Maximum atomic spin moment, volume per atom and density for crystals that contain platinum

Below are maximum atomic spin moment, volume per atom and density of 11 crystals that contain platinum, all computed with WC in SIESTA.

| crystal | structure | max. spin moment of an atom (μB) | volume per atom (Å³) | density (g/cm³) |
|---|---|---|---|---|
| MnFe2Ni8Pt | Pmmm | 3.35 | 11.2 | 10.3 |
| Ni3Pt | Pmmm | 0.70 | 11.8 | 13.1 |
| FeCoNiPt | Pmmm | 2.86 | 12.0 | 12.7 |
| MnFeCo3Pt3 | R-3m | 3.21 | 12.9 | 14.1 |
| Fe3NiPt2 | P4/mmm | 3.09 | 13.0 | 13.1 |
| CoPt | P4/mmm | 1.83 | 13.0 | 16.2 |
| Mn3Zn4Pt | Cmmm | 3.27 | 13.3 | 9.7 |
| FePt | CsCl type | 3.04 | 13.8 | 15.1 |
| MnFePt2 | I-4m2 | 3.41 | 13.9 | 15.0 |
| FePt3 | Cu3Au type | 3.32 | 14.5 | 18.4 |
| VPt | CsCl type | 1.83 | 14.8 | 13.8 |

- The maximum atomic spin moment is largest for MnFePt2, at 3.41 μB, and smallest for Ni3Pt, at 0.70 μB.
- No clear link between volume per atom and maximum atomic spin moment appears here.
- Volume per atom barely separates MnFeCo3Pt3 from CoPt (12.9 Å³, 13.0 Å³). Maximum atomic spin moment does: 3.21 μB against 1.83 μB.